Electron affinity, band gap and ionisation energy of films with (010) faces that contain sulfur

For 8 films with (010) faces that contain sulfur, the electron affinity, band gap and ionisation energy shown below come from calculations with r2SCAN, run in VASP. The atoms sit where a prior relaxation with PBEsol placed them.

| crystal | crystal structure | film | electron affinity (eV) | band gap (eV) | ionisation energy (eV) |
|---|---|---|---|---|---|
| LiGaS2(010) | Pna2_1 | 15.8 Å | 3.223 | 3.432 | 6.65 |
| Zn2CdHgS4(010) | Cm | 7.9 Å | 4.030 | 2.217 | 6.25 |
| Pb4Te2SeS(010) | C2/m | 4.4 Å | 3.278 | 1.623 | 4.90 |
| As2Te2S(010) | Cm | 3.9 Å | 4.054 | 1.488 | 5.54 |
| NaBiS2(010) | Fdd2 | 8.7 Å | 3.759 | 1.139 | 4.90 |
| SnPb2S3(010) | Immm | 8.8 Å | 3.378 | 0.802 | 4.18 |
| Ge5Te4S(010) | Cm | 6.1 Å | 4.256 | 0.582 | 4.84 |
| Au2S3(010) | Fdd2 | 10.6 Å | 4.911 | 0.454 | 5.36 |

By and large, the larger the electron affinity, the smaller the band gap. Zn2CdHgS4(010) and SnPb2S3(010) go against this tendency. Zn2CdHgS4(010) has the larger electron affinity (4.030 eV against 3.378 eV), yet its band gap is larger than that of SnPb2S3(010): 2.217 eV compared with 0.802 eV. Looking at electron affinity alone, Au2S3(010) leads with 4.911 eV, and LiGaS2(010) trails with 3.223 eV. With an electron affinity of 3.223 eV against 3.278 eV, LiGaS2(010) and Pb4Te2SeS(010) are close in that respect. Their band gaps are not, at 3.432 eV and 1.623 eV.